Table below has 14 films with (010) faces. Columns: density of states near the Fermi level and surface energy. All values calculated with PBE in VASP.

| crystal | crystal structure | film | DOS within 0.2 eV of the Fermi level (states/eV per atom) | surface energy (J/m²) |
|---|---|---|---|---|
| TiVO4(010) | Cmmm | 13.1 Å | 0.370 | 0.2 |
| Pt2TeSe2S(010) | Cm | 5.7 Å | 0.358 | 0.8 |
| LaSi(010) | Pnma | 10.0 Å | 0.835 | 0.9 |
| TiGe2(010) | Fddd | 10.8 Å | 0.545 | 1.3 |
| AlCuPt(010) | Ima2 | 9.8 Å | 0.295 | 1.3 |
| NiPtSiGe(010) | Pmc2_1 | 6.0 Å | 0.627 | 1.6 |
| Ni3PdSiGe(010) | P2_1/m | 7.5 Å | 0.619 | 1.6 |
| TiTaSiGe(010) | Cm | 5.3 Å | 0.829 | 1.7 |
| PdPtSi2(010) | Pmc2_1 | 18.3 Å | 0.422 | 1.9 |
| HfTiSiC(010) | Pmc2_1 | 14.4 Å | 0.439 | 1.9 |
| FeNi(010) | Cmmm | 21.5 Å | 0.824 | 2.2 |
| Hf2Ti2CN(010) | Cmmm | 3.8 Å | 1.107 | 2.4 |
| TiW(010) | Cmmm | 6.8 Å | 1.630 | 2.5 |
| Ta2Mo3(010) | Fmmm | 4.6 Å | 1.253 | 2.6 |

Most crystals here follow one pattern. The higher the surface energy, the higher the density of states near the Fermi level. A few break it. Compare PdPtSi2(010) and LaSi(010). PdPtSi2(010) has the higher surface energy, 1.9 J/m² against 0.9 J/m². But its density of states near the Fermi level is lower, 0.422 states/eV per atom against 0.835 states/eV per atom. Split the table. The 4 crystals that contain platinum have a mean density of states near the Fermi level of 0.425 states/eV per atom. The remaining ones have 0.845 states/eV per atom.